**Computed maximum zone-centre phonon frequency without LO shift and formation energy of crystals of space group P2/m**

For 17 crystals of space group P2/m, we calculated the maximum zone-centre phonon frequency without LO shift and formation energy with PET-MAD-S 1.6, using UPET. The results are given below.

```
crystal     max. phonon at Γ, no LO shift (cm⁻¹)  formation energy (eV/atom)
Hf3Ti3CN5                                    671                      -1.819
TiTaMo2                                      249                      -0.103
Zr2TiMoN4                                    560                      -1.521
Y6ScInN8                                     579                      -1.762
AlSbP2Br2                                    460                      -0.236
Y2ScGaN4                                     624                      -1.510
Hf4Si3Ge                                     360                      -0.456
YGa2InN4                                     654                      -0.521
ZrTa2Mo3C6                                   677                      -0.367
TaMo5                                        217                      -0.056
Ti2NbSi2Ge                                   374                      -0.449
Y2ScBN4                                      692                      -0.967
Na2LiSb3S6                                   341                      -0.708
ZnGaAgAs2                                    185                       0.140
Y2ScAlN4                                     653                      -1.739
Ta5W3                                        157                      -0.068
Ta5Nb                                        159                      -0.002
```

The formation energy is highest for ZnGaAgAs2 (0.140 eV/atom) and lowest for Hf3Ti3CN5 (-1.819 eV/atom). Where the maximum zone-centre phonon frequency without LO shift is higher, the formation energy is usually lower. The trend does not hold for ZrTa2Mo3C6 and Zr2TiMoN4. Although the maximum zone-centre phonon frequency without LO shift of ZrTa2Mo3C6 is higher (677 cm⁻¹ compared with 560 cm⁻¹), its formation energy is higher, at -0.367 eV/atom against -1.521 eV/atom. Hf3Ti3CN5 and ZrTa2Mo3C6 have nearly the same maximum zone-centre phonon frequency without LO shift (671 cm⁻¹ and 677 cm⁻¹) but clearly different values of the formation energy (-1.819 eV/atom and -0.367 eV/atom).